Films that contain tin, with calculated band gap, electron affinity and ionisation energy

SIESTA 5.4.2 was used to calculate the band gap, electron affinity and ionisation energy of 7 films that contain tin with vdW-DF-C09, and the results were entered in the table. Before these calculations, all structures had been relaxed using PBEsol.

| crystal | crystal structure | film | band gap (eV) | electron affinity (eV) | ionisation energy (eV) |
|---|---|---|---|---|---|
| VSnO4(100) | Cmmm | 13.0 Å | 0.255 | 6.366 | 6.621 |
| Ba2SnPbO6(100) | – | 9 Å, O at the surface | 0.333 | 5.425 | 5.758 |
| CdSnP2(11-20) | R3m | 4.2 Å | 1.350 | 4.088 | 5.438 |
| SnPb3Te2Se2(100) | C2/m | 21.6 Å | 0.282 | 3.596 | 3.878 |
| ScAuSn(110) | half-Heusler | 4.5 Å | 0.408 | 3.585 | 3.993 |
| NaSnN(11-20) | P6_3mc | 8.3 Å | 0.648 | 2.584 | 3.232 |
| SnC(10-10) | P6_3mc | 6.2 Å, H-capped | 2.359 | 2.283 | 4.641 |

Of the crystals listed, SnC(10-10) had the largest band gap, 2.359 eV, and VSnO4(100) had the smallest band gap, 0.255 eV. A larger electron affinity mostly went together with a smaller band gap. Compared with ScAuSn(110), CdSnP2(11-20) had a larger electron affinity, 4.088 eV against 3.585 eV, but a larger band gap, 1.350 eV against 0.408 eV, contrary to the tendency.